The formation energy, density and mean nearest-neighbour distance of 10 crystals of space group P3m1 are listed below. They were computed with UPET, using PET-OMat-S.

```
crystal,formation energy (eV/atom),density (g/cm³),mean nearest-neighbour distance (Å)
NiAgIr2,0.2249,15.815,2.6224
HfNb5Ge3C3,0.1712,7.057,2.2935
Ga2InBSb4,0.1652,5.476,2.5702
Co2NiRh,0.0419,9.792,2.4857
Co2NiPt,0.0072,12.496,2.4906
Mg4ZnHgAs4,-0.3790,5.132,2.6988
BaAlSiH,-0.4326,3.771,2.1578
AlGa5SbN5,-0.5059,5.580,2.0226
Ta3CrMo2N6,-0.7231,11.741,2.1730
TiNbCrN3,-1.0460,6.644,2.1012
```

The formation energy of NiAgIr2 is 0.2249 eV/atom, the highest in the table. The formation energy of TiNbCrN3 is -1.0460 eV/atom, the lowest. In most cases, a higher formation energy goes with a larger mean nearest-neighbour distance. HfNb5Ge3C3 and Mg4ZnHgAs4 go against this tendency. The formation energy of HfNb5Ge3C3 is higher, 0.1712 eV/atom against -0.3790 eV/atom. Yet its mean nearest-neighbour distance is smaller, 2.2935 Å against 2.6988 Å. Among the crystals, 3 contain nitrogen. Their mean formation energy is -0.7583 eV/atom, against -0.0287 eV/atom for the rest.